This table covers 6 carbon interstitials. Its columns give the density of states near the Fermi level and defect formation energy, computed with r2SCAN using the unnamed code.

| crystal | crystal structure | defect | DOS within 0.4 eV of the Fermi level (states/eV per atom) | defect formation energy (eV) |
|---|---|---|---|---|
| V15Ru | Pm-3m | C interstitial, cell of 33 atoms | 1.232 | -0.926 |
| Sc3AuRu2 | P4/mmm | C interstitial, cell of 25 atoms | 0.419 | 0.558 |
| Ta3Ge | Pm-3n | C interstitial, cell of 33 atoms | 0.644 | 1.214 |
| WP2 | C2/m | C interstitial, cell of 37 atoms | 0.272 | 3.476 |
| CoPdO2 | R-3m | C interstitial, cell of 29 atoms | 0.196 | 3.747 |
| ZrHf2C3 | P-3m1 | C interstitial, cell of 25 atoms | 0.149 | 4.246 |

Put the density of states near the Fermi level next to the defect formation energy. Where the density of states near the Fermi level is higher, the defect formation energy is mostly lower. The C interstitial in Ta3Ge and the C interstitial in Sc3AuRu2 break the pattern. The density of states near the Fermi level of the C interstitial in Ta3Ge is higher: 0.644 states/eV per atom against 0.419 states/eV per atom. But its defect formation energy is higher: 1.214 eV against 0.558 eV. In the table, the C interstitial in ZrHf2C3 has the highest defect formation energy. That value is 4.246 eV. At the other end sits the C interstitial in V15Ru, with -0.926 eV.

Each defect is neutral. The energy is for atoms swapped with the pure elements.